Calculations with rev-vdW-DF2 in VASP gave the mean nearest-neighbour distance, maximum atomic spin moment and degree of spin polarisation near the Fermi level listed here. The table holds 6 crystals that contain sulfur.

| crystal | structure | mean nearest-neighbour distance (Å) | max. spin moment of an atom (μB) | degree of spin polarisation (%) |
|---|---|---|---|---|
| VSn2S6 | P-3m1 | 2.519 | 1.148 | 84 |
| VSn2SeS5 | P3m1 | 2.531 | 1.169 | 91 |
| VS2 | P6_3/mmc | 2.350 | 0.702 | 35 |
| FeBiSO2 | Pmm2 | 2.054 | 2.752 | 19 |
| FeSbTe2S2 | P-6m2 | 2.782 | 1.393 | 12 |
| ZrVSe2S2 | P-3m1 | 2.534 | 1.093 | 52 |

The mean nearest-neighbour distance ranges from 2.054 Å for FeBiSO2 to 2.782 Å for FeSbTe2S2. Knowing the mean nearest-neighbour distance of a crystal here does not help to guess its maximum atomic spin moment.